For 13 crystals that contain hafnium, the densities of states near the Fermi level were computed with PBE using FLEUR, and the results are collected in the following table. The crystal structures used here had previously been relaxed with r2SCAN. Unlike the other columns, the mean atomic mass is obtained directly from the composition.

| crystal | DOS within 0.2 eV of the Fermi level (states/eV per atom) | mean atomic mass (u) |
|---|---|---|
| ZrHfSi2 (Pmmm) | 0.45 | 81.5 |
| HfNbO4 (R-3m) | 0.97 | 55.9 |
| Hf5CN4 (I4/m) | 0.27 | 96.0 |
| HfWC2 (Pmm2) | 0.73 | 96.6 |
| HfTaC2 (R-3m) | 0.28 | 95.9 |
| Hf3Ge2 (P4/mbm) | 0.69 | 136.1 |
| Hf2Ge (I4/mcm) | 0.38 | 143.2 |
| HfTi3Al2C2 (P3m1) | 0.35 | 50.0 |
| HfTaWC (P-6m2) | 0.87 | 138.8 |
| HfTi2TaSi4 (Pmmm) | 0.59 | 70.9 |
| HfMoC2 (P-4m2) | 0.50 | 74.6 |
| HfTi2VSi4 (Pmm2) | 0.55 | 54.7 |
| HfTi2TaSi4 (Pmm2) | 0.54 | 70.9 |

When the mean atomic mass is compared with the density of states near the Fermi level across the table, no systematic trend emerges. Of the crystals listed, HfNbO4 has the highest density of states near the Fermi level, 0.97 states/eV per atom, and Hf5CN4 has the lowest density of states near the Fermi level, 0.27 states/eV per atom.